**Computed band gap, mean nearest-neighbour distance and density for crystals of space group P6_3mc**

The band gap, mean nearest-neighbour distance and density in this table came from PBE+D3(BJ) calculations run in VASP 6.6.1, one for each of the 11 crystals of space group P6_3mc. Band gaps calculated with PBE+D3(BJ) are usually smaller than measured ones.

```
crystal   band gap (eV)  mean nearest-neighbour distance (Å)  density (g/cm³)
PtO2                1.3                                2.045             10.4
SrPbO3              1.3                                2.253              6.1
AlS                 1.4                                2.309              2.3
GaInBAs3            0.0                                2.378              6.3
GePb2C              0.0                                2.456              8.1
TaS2                0.0                                2.466              7.3
TaAsCl              0.0                                2.583              8.2
WTeSe               0.7                                2.604              9.9
GaTlTeSe            0.0                                2.663              6.7
TaTe2               0.0                                2.785              9.5
SnTe2               0.0                                3.003              6.8
```

As a tendency rather than a strict rule, the crystals with the larger mean nearest-neighbour distances had the smaller band gaps. WTeSe and GaInBAs3 were among the cases that broke the trend. With 2.604 Å, WTeSe had a mean nearest-neighbour distance that was larger than the 2.378 Å of GaInBAs3, and still its band gap of 0.7 eV was larger than the 0.0 eV of GaInBAs3. For mean nearest-neighbour distance, the range ran from 2.045 Å for PtO2 up to 3.003 Å for SnTe2.